Effective hole mass and minimum direct gap of crystals that contain sulfur

This table covers 6 crystals that contain sulfur. Its columns give the effective hole mass and minimum direct gap, computed with WC using Elk. The structures were relaxed beforehand. That was done with PBE. The mean atomic mass is the exception among the columns. It follows from the formula alone.

| crystal | hole mass (mₑ) | mean atomic mass (u) | minimum direct gap (eV) |
|---|---|---|---|
| NaLiS (half-Heusler) | 0.87 | 20.7 | 2.94 |
| Al2CS (R3m) | 0.47 | 24.5 | 1.75 |
| Li3SI (R3) | 0.75 | 36.0 | 3.42 |
| K3SI (R3) | 1.70 | 55.3 | 1.84 |
| GeSnS2 (R3m) | 0.18 | 63.9 | 0.34 |
| MgPb2SeS2 (Immm) | 0.24 | 97.0 | 1.27 |

In the table, K3SI has the largest effective hole mass. That value is 1.70 mₑ. At the other end sits GeSnS2, with 0.18 mₑ. The minimum direct gap and the effective hole mass tend to move together. A larger minimum direct gap usually comes with a larger effective hole mass. There can be exceptions. Li3SI and K3SI break the pattern. The minimum direct gap of Li3SI is larger: 3.42 eV against 1.84 eV. But its effective hole mass is smaller: 0.75 mₑ against 1.70 mₑ.